**Crystals of space group R3: volume per atom and formation energy**

I ran r2SCAN calculations in the unnamed plane-wave code for 15 crystals of space group R3, and the table collects their volume per atom and formation energy.

```
crystal        volume per atom (Å³)  formation energy (eV/atom)
Si7Sn                         19.75                      0.2300
Ru8SiGe7                      14.14                     −0.3097
SrCa2Ga3Ge3H3                 18.05                     −0.5469
NbAgS3                        21.01                     −0.7260
Al4CoPt3                      13.92                     −0.8871
Al4Pt3Ir                      14.40                     −1.0308
Y3Au3Se4S2                    26.25                     −1.2115
LiSn2BiO6                     12.56                     −1.7010
Ti3Ag2P6TeO24                 13.11                     −2.3511
ScHfTiCuO6                    11.43                     −3.0657
ScAl2GaO6                      9.54                     −3.0961
LaScAlGaO6                    10.85                     −3.2040
Sc3InO6                       11.95                     −3.3232
Sc3GaO6                       11.15                     −3.3687
Sc3AlO6                       10.79                     −3.6643
```

Of all entries, Si7Sn has the highest formation energy, at 0.2300 eV/atom, and Sc3AlO6 has the lowest, at −3.6643 eV/atom. I see a general tendency for a larger volume per atom to go with a higher formation energy. Y3Au3Se4S2 does not fit the trend. Compared with Ru8SiGe7, its volume per atom is larger (26.25 Å³ against 14.14 Å³), while its formation energy is lower (−1.2115 eV/atom against −0.3097 eV/atom). Down the group, the formation energy rises each time: Sc3AlO6 −3.6643 eV/atom, Sc3GaO6 −3.3687 eV/atom, Sc3InO6 −3.3232 eV/atom.